Values of density of states near the Fermi level, formation energy and mean nearest-neighbour distance for a set of crystals that contain phosphorus

Here are 10 crystals that contain phosphorus with their density of states near the Fermi level, formation energy and mean nearest-neighbour distance, calculated with r2SCAN+SOC using the unnamed plane-wave code. The mean atomic mass in the table is not a calculated result. It follows directly from the formula.

| crystal | structure | DOS within 0.2 eV of the Fermi level (states/eV per atom) | formation energy (eV/atom) | mean nearest-neighbour distance (Å) | mean atomic mass (u) |
|---|---|---|---|---|---|
| Lu2BiP | P4/nmm | 0.15 | -0.9682 | 2.7190 | 147 |
| Nb2P3 | P-6m2 | 0.71 | -0.7931 | 2.3719 | 56 |
| TaNbP2 | Pmma | 0.56 | -0.6269 | 2.5334 | 84 |
| AlGa3PN3 | P3m1 | 0.04 | -0.6241 | 1.9787 | 39 |
| Mo2P3 | P-6m2 | 0.20 | -0.6072 | 2.3234 | 57 |
| MoP2 | C2/m | 0.22 | -0.5230 | 2.3914 | 53 |
| TaP | P-62m | 0.32 | -0.4113 | 2.4273 | 106 |
| ZrZn4As2P2 | P4/mmm | 0.13 | -0.3905 | 2.4666 | 63 |
| WP2 | C2/m | 0.27 | -0.3639 | 2.3862 | 82 |
| Ga3SbAsP | P3m1 | 0.01 | -0.3438 | 2.4391 | 73 |

Crystals with a larger mean nearest-neighbour distance mostly have a higher mean atomic mass as well, though not in every case. MoP2 and Mo2P3 go the other way. The mean nearest-neighbour distance is 2.3914 Å for MoP2 and 2.3234 Å for Mo2P3, so larger for MoP2, but the mean atomic mass of MoP2 is lower, 53 u against 57 u. Looking at mean nearest-neighbour distance, Lu2BiP comes out highest at 2.7190 Å and AlGa3PN3 lowest at 1.9787 Å.